# Minimum optical phonon frequency and volume per atom across crystals that contain bromine

We calculate the minimum optical phonon frequency and volume per atom of 10 crystals that contain bromine with PBEsol in GPAW and collect the values in the table below.

\begin{tabular}{lrr}
\hline
crystal & min. optical phonon at Γ (cm⁻¹) & volume per atom (Å³) \\
\hline
BaIBr (half-Heusler) & 79.21 & 41.5 \\
Hg2AsBr (P3m1) & 17.55 & 27.3 \\
Au2BrCl (P3m1) & -43.99 & 24.9 \\
Ba2PBr (R-3m) & 67.09 & 36.2 \\
RbK5Br6 (C2/m) & 54.33 & 35.8 \\
RbCdBr3 (cubic perovskite) & 25.17 & 32.4 \\
Zn4GeBr4 (P-43m) & -134.71 & 26.4 \\
Cs2BrCl (P4/mmm) & 38.86 & 36.1 \\
Ag2IBr (R3m) & 17.00 & 31.5 \\
Ag2BrCl (P3m1) & 14.28 & 27.2 \\
\hline
\end{tabular}

The table shows a tendency for the minimum optical phonon frequency to increase with the volume per atom. Zn4GeBr4 breaks the pattern relative to Au2BrCl. Its volume per atom is larger (26.4 Å³ against 24.9 Å³), and still its minimum optical phonon frequency is lower (-134.71 cm⁻¹ against -43.99 cm⁻¹). BaIBr has the highest minimum optical phonon frequency in the table, 79.21 cm⁻¹, and Zn4GeBr4 the lowest, -134.71 cm⁻¹. By convention the table gives imaginary phonon frequencies as negative values. When one appears, we conclude that the structure is not stable in its present form.